## Electron affinity, minimum direct gap and ionisation energy across films with (010) faces

Below are electron affinity, minimum direct gap and ionisation energy of 11 films with (010) faces. None of the values is measured. They were computed in VASP with RPBE. These calculations start from structures relaxed with PBE.

```
crystal	crystal structure	film	electron affinity (eV)	minimum direct gap (eV)	ionisation energy (eV)
TiO2(010)	Pnma	3.8 Å	4.1	3.625	7.7
ZrHfO4(010)	Pc	10.6 Å	2.8	4.060	6.9
LiBC5(010)	Amm2	11.5 Å	4.8	1.146	5.1
Si3Ge(010)	P2_1/m	5.8 Å, H-capped	3.0	2.471	5.1
AlIn2AsP2(010)	Imm2	12.4 Å	3.8	1.311	5.1
AlGaInAs3(010)	Imm2	6.2 Å	4.6	0.880	4.9
GaIn4As5(010)	Imm2	10.8 Å	4.2	0.632	4.8
Pb5SeS4(010)	C2/m	8.6 Å	3.1	1.504	4.6
SiGe2C3(010)	Cm	9.6 Å	4.3	0.391	4.5
AlInCu2O4(010)	C2/m	7.7 Å	4.2	0.282	4.5
Sc4AlInN6(010)	Cmmm	20.2 Å	3.2	0.463	3.6
```

Sorting by minimum direct gap roughly sorts by ionisation energy too. The crystals with a larger minimum direct gap mostly show a higher ionisation energy. Pb5SeS4(010) goes against this trend. Its minimum direct gap is larger than that of LiBC5(010), 1.504 eV against 1.146 eV. Yet its ionisation energy is lower, 4.6 eV against 5.1 eV.